The table below lists the band gap and effective hole mass of 17 crystals that contain arsenic, all calculated with PBE in VASP. All calculations start from crystal structures relaxed with PBEsol.

```
crystal       structure  band gap (eV)  hole mass (mₑ)
Al3As2P              Cc          1.466           0.279
Al3As2P              Cm          1.421           0.274
Al2InAsP2          P3m1          1.406           0.261
AlGaAsP              Pc          1.209           0.256
AlGaAsP              Pm          1.174           0.245
Ba2Ca3As2O2      I4/mmm          1.150           0.856
Al4In2As3P3        P3m1          0.979           0.247
Al4SbAs2P            Cm          0.893           0.247
AlInAs2           P-4m2          0.728           0.125
Al4GaSbAs4          R3m          0.515           0.195
Al3GaIn4As8       I-4m2          0.438           0.089
AlGaIn4As4P2         P1          0.432           0.087
RuAs4               P-1          0.392           0.548
Al2Ga2Sb3As          Cm          0.387           0.109
In6AsP5            P3m1          0.356           0.109
Al2Ga2BiAs3        Fmm2          0.323           0.070
AlGaIn2As4        P-42m          0.308           0.064
```

The effective hole mass ranges from 0.064 mₑ for AlGaIn2As4 up to 0.856 mₑ for Ba2Ca3As2O2. The band gap and the effective hole mass mostly go up together in this table: a larger band gap usually comes with a larger effective hole mass. Not all crystals follow this pattern. The band gap is larger for AlGaAsP (Pm) (1.174 eV) than for RuAs4 (0.392 eV), whereas the effective hole mass of AlGaAsP (Pm) (0.245 mₑ) is smaller than that of RuAs4 (0.548 mₑ). With band gap values of 0.392 eV and 0.387 eV, RuAs4 and Al2Ga2Sb3As are hard to tell apart, but their effective hole mass of 0.548 mₑ and 0.109 mₑ sets them clearly apart. Keep in mind that PBE usually gives band gaps smaller than those measured.